Maximum zone-centre phonon frequency without LO shift, shear modulus and longitudinal speed of sound for a set of crystals of three elements

This entry covers 9 crystals of three elements. Their maximum zone-centre phonon frequency without LO shift, shear modulus and longitudinal speed of sound were calculated with rigid-ion Morse, using LAMMPS 22 Jul 2025.

| crystal | structure | max. phonon at Γ, no LO shift (cm⁻¹) | shear modulus (GPa) | longitudinal speed of sound (km/s) |
|---|---|---|---|---|
| Mg4ZnO5 | C2/m | 665 | 103.0 | 8.5 |
| CaZn2O3 | I4/mmm | 681 | 48.7 | 6.1 |
| Ca6GeO8 | Fm-3m | 682 | 66.9 | 7.6 |
| MgZnO2 | R-3m | 706 | 106.7 | 7.7 |
| Mg4Zn3O7 | R-3m | 722 | 105.8 | 7.9 |
| Mg2ZrO4 | Imma | 808 | 61.0 | 7.5 |
| Li2Sn2O5 | Ccc2 | 878 | 10.6 | 4.0 |
| SnSiO4 | Pmma | 1031 | 22.0 | 7.0 |
| ZrSi2O6 | C2/c | 1032 | 70.6 | 7.9 |

Of all entries, Mg4ZnO5 shows the highest longitudinal speed of sound (8.5 km/s). The lowest longitudinal speed of sound belongs to Li2Sn2O5 (4.0 km/s). A higher shear modulus usually goes with a higher longitudinal speed of sound here. This is a tendency, not a strict rule.

Compare MgZnO2 with Mg4ZnO5. The shear modulus of MgZnO2 is higher, at 106.7 GPa versus 103.0 GPa. Its longitudinal speed of sound, at 7.7 km/s versus 8.5 km/s, is lower all the same. The mean longitudinal speed of sound is 7.9 km/s for the 4 crystals that contain magnesium. It is 6.5 km/s for the remaining ones.